Mean nearest-neighbour distance, formation energy and density of crystals of three elements

Here are 9 crystals of three elements, and for each one we've got the mean nearest-neighbour distance, formation energy and density, computed with MACE-MPA-0 using MACE.

```
crystal            mean nearest-neighbour distance (Å)  formation energy (eV/atom)  density (g/cm³)
GeSiO3 (Amm2)                                    1.771                       -2.03             3.91
ZnGeN2 (P2_1/c)                                  1.913                       -0.19             5.54
Sn9Pb3O16 (C222)                                 2.167                       -1.36             6.29
La3ScO6 (Amm2)                                   2.262                       -3.60             5.80
Zr2CS (P6_3/mmc)                                 2.419                       -1.38             6.06
Al2CoIr (Heusler)                                2.554                       -0.78             9.87
Cd6SeS5 (P3m1)                                   2.586                       -0.64             4.70
NiPtMo2 (P2/m)                                   2.700                        0.01            12.74
Ag3SeS2 (P4/mmm)                                 2.856                        0.28             6.99
```

There's a general trend here: the higher the formation energy, the larger the mean nearest-neighbour distance, more or less. ZnGeN2 and Zr2CS don't follow the trend. The formation energy of ZnGeN2 is -0.19 eV/atom, that of Zr2CS -1.38 eV/atom, yet ZnGeN2 has the smaller mean nearest-neighbour distance: 1.913 Å against 2.419 Å. The range of formation energy runs from -3.60 eV/atom for La3ScO6 up to 0.28 eV/atom for Ag3SeS2. The 3 crystals that contain oxygen have a mean formation energy of -2.33 eV/atom, the rest -0.45 eV/atom.